## Crystals that contain indium with their calculated band gap, Debye temperature and Poisson's ratio

Below are 15 crystals that contain indium with their band gap, Debye temperature and Poisson's ratio. The values come from PBEsol calculations run in VASP 6.6.1.

| crystal | band gap (eV) | elastic Debye temperature (K) | Poisson's ratio |
|---|---|---|---|
| Zn4InAs3 (P4/mmm) | 0.000 | 179 | 0.363 |
| AlInTe2 (I4/mcm) | 0.000 | 195 | 0.235 |
| In2S3 (Imm2) | 0.727 | 196 | 0.271 |
| InTe (Pnnm) | 0.000 | 198 | 0.295 |
| AlInSe3 (Cc) | 1.098 | 205 | 0.248 |
| In2TeSe (P4/mmm) | 0.000 | 209 | 0.303 |
| SrIn2 (P6/mmm) | 0.000 | 212 | 0.230 |
| AlGa2InSb4 (R3m) | 0.000 | 238 | 0.272 |
| In3SbP2 (Imm2) | 0.000 | 251 | 0.291 |
| InPt5P (P4/mmm) | 0.000 | 269 | 0.367 |
| AlGaIn2As4 (P3m1) | 0.000 | 277 | 0.286 |
| AlIn3O4 (Amm2) | 1.224 | 285 | 0.378 |
| NbIn2SbO8 (Cm) | 1.828 | 348 | 0.395 |
| NbInO4 (P2/c) | 3.220 | 470 | 0.335 |
| Sc4AlInN6 (Cmmm) | 0.328 | 799 | 0.216 |

At one end of the Poisson's ratio column stands NbIn2SbO8 with 0.395. At the other end stands Sc4AlInN6 with 0.216. The band gap does not follow the Poisson's ratio in any consistent way here. Crystals that contain oxygen, 3 in all, average 0.369 in Poisson's ratio, against 0.281 for the rest. These results say nothing about whether each crystal can actually be made. Some are known only from calculations.